# How crystals that contain aluminium compare: density and volume per atom

CP2K was used to compute the density and volume per atom of 13 crystals that contain aluminium with PBE+D3. The table collects the results. No calculation went into the mean atomic mass. The formula determines it.

```
crystal	structure	density (g/cm³)	mean atomic mass (u)	volume per atom (Å³)
AlB7N8	P-6m2	2.2	13.42	10.12
AlN	wurtzite	3.3	20.49	10.46
AlBP2	Pmn2_1	2.6	24.93	15.65
AlGa6As4N3	R3m	5.2	56.22	18.02
AlBAs2	P-4m2	4.3	46.91	18.28
AlGa6As4P3	R3m	4.5	59.85	22.14
AlGa2As3	Imm2	4.7	65.20	23.27
Al3InSb2P2	Pm	4.0	62.65	25.95
AlGa6Sb3As4	R3m	5.1	79.31	26.01
Al2SbAs	P3m1	3.9	62.66	26.44
AlInSbP	Pmm2	4.4	73.63	27.56
AlIn4As5	I-4m2	5.1	86.09	27.91
AlGa2InBi2As2	Pm	6.0	106.13	29.27
```

AlGa2InBi2As2 has the largest volume per atom in the table, at 29.27 Å³. AlB7N8 has the smallest, at 10.12 Å³. In most cases, the crystal with the higher mean atomic mass also has the larger volume per atom. Not every crystal fits. AlGa6As4N3 has a higher mean atomic mass than AlBAs2, 56.22 u against 46.91 u. Yet its volume per atom is smaller, 18.02 Å³ against 18.28 Å³. Group the crystals by whether they contain nitrogen. The 3 that do have a mean volume per atom of 12.87 Å³. The others have 24.25 Å³.